Using the unnamed code at the HISS level, the volume per atom and density were obtained for 12 crystals that contain platinum. They are listed below. The mean atomic mass is not a calculated result. It follows from the formula.

```
crystal,structure,mean atomic mass (u),volume per atom (Å³),density (g/cm³)
Ti4NiPt3Ge4,P-43m,93.83,16.529,9.43
PdPt3Si4,Pm,100.50,14.686,11.36
TiPtGe,half-Heusler,105.19,17.182,10.17
Al2PtIr,Heusler,110.32,13.739,13.33
PtSe2,Pa-3,117.67,19.136,10.21
PtMo3,Pm-3n,120.73,15.085,13.29
Ag5Pt3,R-3m,140.57,16.357,14.27
PtSb2,Pa-3,146.20,22.256,10.91
CuPt8,I4/mmm,180.47,14.665,20.44
ZrPt8,I4/mmm,183.54,15.438,19.74
Au5Pt3,R-3m,196.26,16.474,19.78
Au2Pt,Immm,196.34,16.602,19.64
```

Crystals with a higher mean atomic mass mostly have a higher density as well. The tendency does not hold for PtSb2 and Al2PtIr. Although PtSb2 has the higher mean atomic mass of the two (146.20 u, 110.32 u), its density of 10.91 g/cm³ is lower than the 13.33 g/cm³ of Al2PtIr. Why is PtSb2 less dense than Al2PtIr when its atoms are heavier? They take up more room, 22.256 Å³ per atom compared with 13.739 Å³. CuPt8 has the highest density in the table (20.44 g/cm³) and Ti4NiPt3Ge4 the lowest (9.43 g/cm³).